### Crystals of space group Pmmm: net spin moment per atom and degree of spin polarisation near the Fermi level

Below are net spin moment per atom and degree of spin polarisation near the Fermi level for 7 crystals of space group Pmmm. All values come from r2SCAN calculations run in VASP. All structures were taken from an earlier relaxation with PBEsol.

| crystal | net moment per atom (μB) | degree of spin polarisation (%) |
|---|---|---|
| Al4CoNi2Ru | 0.051 | 16.41 |
| Co3Ag | 1.405 | 69.01 |
| FeCo2Pt | 1.742 | 66.58 |
| Fe2CoNi | 1.964 | 67.45 |
| Fe2CoPt | 1.997 | 67.52 |
| Fe2CoPd | 2.013 | 69.41 |
| Mn2NiPt | 2.267 | 2.99 |

Mn2NiPt has the largest net spin moment per atom in the table (2.267 μB), and Al4CoNi2Ru has the smallest net spin moment per atom (0.051 μB). Knowing the net spin moment per atom of a crystal in this table says little about its degree of spin polarisation near the Fermi level. The 4 crystals that contain iron have a mean net spin moment per atom of 1.929 μB, the others one of 1.241 μB.